Calculated maximum atomic spin moment and density of states near the Fermi level for point defects in crystals that contain nickel

Values of maximum atomic spin moment and density of states near the Fermi level for 12 point defects in crystals that contain nickel are given below. They were computed with SIESTA 5.4.2 using LDA. Crystal structures were relaxed with PBEsol before these calculations.

| crystal | crystal structure | defect | max. spin moment of an atom (μB) | DOS within 0.4 eV of the Fermi level (states/eV per atom) |
|---|---|---|---|---|
| Ni7Au | Fm-3m | Zn-doped, cell of 32 atoms | 0.611 | 1.521 |
| Fe3NiB4 | Pm | 25% C | 0.674 | 0.706 |
| ZnNi | P4/mmm | 6.25% Fe | 1.987 | 0.446 |
| Fe3Ni2 | P4/mmm | 16.7% Co | 2.408 | 1.036 |
| CoNiO2 | R-3m | Cu-doped, cell of 28 atoms | 0.004 | 0.810 |
| MnNiP | P-62m | 16.7% Pt | 2.323 | 0.667 |
| In2Ni6BiSb | Pmm2 | 16.7% Mn | 2.335 | 0.746 |
| YNi5 | P6/mmm | Sr-doped, cell of 36 atoms | 0.111 | 1.324 |
| Al4Co2NiIr | Pmmm | 12.5% Cu | 0.001 | 0.449 |
| NiPd | R-3m | 6.25% In | 0.746 | 1.465 |
| CoNiSi4 | R-3m | Co-on-Si antisite (4-fold site), cell of 24 atoms | 0.962 | 0.402 |
| CoNiPd | P3m1 | 25% Mn | 3.155 | 1.207 |

Of all entries, Zn-doped Ni7Au has the highest density of states near the Fermi level, at 1.521 states/eV per atom, and the Co-on-Si antisite in CoNiSi4 the lowest, at 0.402 states/eV per atom. No clear dependence of density of states near the Fermi level on maximum atomic spin moment is apparent in these data.